Each row gives band gap, refractive index, lattice parameter a and birefringence for one of 9 crystals of space group R-3. The numbers were calculated with r2SCAN+D3(BJ), using the unnamed plane-wave code.

| crystal | band gap (eV) | long-wavelength refractive index | a (Å) | birefringence, extraordinary less ordinary index |
|---|---|---|---|---|
| CaSnO3 | 3.9 | 1.9 | 5.489 | −0.0836 |
| La2MgSiO6 | 4.4 | 2.1 | 5.378 | −0.0158 |
| KNbO3 | 4.4 | 1.9 | 5.443 | −0.3213 |
| TiZnF6 | 4.6 | 1.6 | 5.041 | 0.0201 |
| NaNbO3 | 4.6 | 1.9 | 5.326 | −0.3851 |
| HfZnO3 | 4.7 | 2.1 | 5.322 | −0.1221 |
| LiTaO3 | 5.0 | 2.0 | 5.194 | −0.3228 |
| MgHfO3 | 5.6 | 1.9 | 5.289 | −0.1369 |
| HfZnF6 | 6.9 | 1.5 | 5.205 | 0.0126 |

Crystals with a larger band gap mostly have a smaller lattice parameter a. MgHfO3 and TiZnF6 go against this tendency. MgHfO3 has the larger band gap (5.6 eV against 4.6 eV), but its lattice parameter a is larger (5.289 Å against 5.041 Å).